Collected below are 9 crystals of the WC type and their transverse speed of sound, lattice parameter a and formation energy, each value the result of a PET-MAD-S 1.6 calculation in UPET.

```
crystal  transverse speed of sound (km/s)  a (Å)  formation energy (eV/atom)
HfS                                  3.21   3.39                       −1.71
LuMg                                 1.50   3.32                        0.06
NbN                                  4.91   2.96                       −1.37
AlAg                                 2.08   2.92                       −0.02
MoN                                  3.55   2.86                       −0.44
AuPt                                 1.29   2.80                        0.06
AuRu                                 1.55   2.79                        0.50
VN                                   6.41   2.73                       −1.39
CuIr                                 2.40   2.67                        0.09
```

By and large, the higher the transverse speed of sound, the lower the formation energy. NbN and HfS go against this tendency. NbN has the higher transverse speed of sound (4.91 km/s against 3.21 km/s), yet its formation energy is higher than that of HfS: −1.37 eV/atom compared with −1.71 eV/atom. The comparison of AuRu with AuPt runs against the trend as well. Although AuRu has the higher transverse speed of sound (1.55 km/s versus 1.29 km/s), the formation energy of AuRu, at 0.50 eV/atom, is higher than the 0.06 eV/atom found for AuPt. On average, the formation energy comes to −1.07 eV/atom for the 3 crystals that contain nitrogen, and to −0.17 eV/atom for the rest.